Using PBEsol in VASP 6.6.1, we obtain the formation energy, mean nearest-neighbour distance and density of 18 crystals of three elements. The table below lists the results. The column for mean atomic mass comes from the formula alone and not from the calculations.

| crystal | structure | mean atomic mass (u) | formation energy (eV/atom) | mean nearest-neighbour distance (Å) | density (g/cm³) |
|---|---|---|---|---|---|
| TiVO4 | Pmc2_1 | 27 | -2.7560 | 1.8159 | 2.8 |
| Ga7InP8 | P3m1 | 53 | -0.3563 | 2.3674 | 4.3 |
| HfWO4 | P4/nmm | 71 | -2.5404 | 2.1372 | 11.6 |
| Al3P2N | I-4m2 | 26 | -0.6616 | 2.1628 | 2.6 |
| Ni3RuSi8 | Cmmm | 42 | -0.4521 | 2.3439 | 5.2 |
| TiWO5 | Amm2 | 45 | -2.5059 | 1.8835 | 5.7 |
| LiMnS2 | C2/m | 31 | -0.9111 | 2.3664 | 3.6 |
| Co2Ni2Pt | R-3m | 86 | 0.0583 | 2.4547 | 12.3 |
| HgSO4 | Pmn2_1 | 49 | -1.1229 | 1.6141 | 6.4 |
| ZnBe3Se4 | P3m1 | 51 | -0.7306 | 2.2489 | 4.6 |
| YInO3 | P3m1 | 50 | -2.5707 | 2.2070 | 6.5 |
| PdPtTe4 | P2/m | 135 | -0.3916 | 2.6876 | 9.3 |
| BaMnO3 | P6_3mc | 48 | -2.3476 | 2.0875 | 5.9 |
| Ti2SiSn | Pmmm | 61 | -0.3733 | 2.7377 | 6.1 |
| ScHf3N | Cmcm | 119 | -0.8044 | 2.3453 | 11.0 |
| BaSn2S3 | Cmcm | 78 | -0.5974 | 2.7813 | 4.5 |
| PbTiO3 | Amm2 | 61 | -2.4133 | 1.9875 | 8.2 |
| Ti2TaB6 | R-3m | 38 | -1.0225 | 1.9604 | 7.3 |

- The density is highest for Co2Ni2Pt, at 12.3 g/cm³, and lowest for Al3P2N, at 2.6 g/cm³.
- In most cases, a crystal with a higher density also has a higher mean atomic mass.
- Compared with BaSn2S3, Ti2TaB6 has a higher density, 7.3 g/cm³ against 4.5 g/cm³, but a mean atomic mass that is lower, 38 u against 78 u.
- Heavier atoms alone would make BaSn2S3 denser than Ti2TaB6. The larger room they take up, 29.1 Å³ per atom compared with 8.6 Å³, reverses this and makes BaSn2S3 the less dense of the two.